Computed mean nearest-neighbour distance and formation energy of crystals of space group C2/m that contain ruthenium

The table below lists the mean nearest-neighbour distance and formation energy of 14 crystals of space group C2/m that contain ruthenium. I calculated all values with MACE-MPA-0 in MACE 0.3.16.

| crystal | mean nearest-neighbour distance (Å) | formation energy (eV/atom) |
|---|---|---|
| NbRu4Mo | 2.607 | 0.13 |
| CuRu | 2.513 | 0.22 |
| Sr2HfRuO6 | 2.132 | −2.73 |
| Ta2Co3NiRu2 | 2.645 | −0.21 |
| Co4Ru | 2.482 | 0.12 |
| Co2NiRuSi8 | 2.329 | −0.42 |
| NiRuSi4 | 2.354 | −0.39 |
| CoNiRuGe6 | 2.476 | −0.15 |
| Sr2RuPbO6 | 2.181 | −1.86 |
| Ca2ScRuO6 | 2.061 | −2.61 |
| Co2Ru | 2.527 | 0.17 |
| Sr2NbRuO6 | 2.128 | −2.52 |
| Sr2RuSnO6 | 2.131 | −2.11 |
| Na2RuO3 | 2.138 | −1.44 |

I find the highest formation energy for CuRu, 0.22 eV/atom, and the lowest for Sr2HfRuO6, −2.73 eV/atom. On the whole, the formation energy is higher where the mean nearest-neighbour distance is larger, though not in every case.

The tendency does not hold for Ta2Co3NiRu2 and CuRu. The mean nearest-neighbour distance of Ta2Co3NiRu2 is 2.645 Å and that of CuRu is 2.513 Å, but the formation energy of Ta2Co3NiRu2, −0.21 eV/atom, is lower than the 0.22 eV/atom of CuRu. If I take the 6 crystals that contain oxygen, their formation energies average −2.21 eV/atom. For the rest of the table the average is −0.07 eV/atom.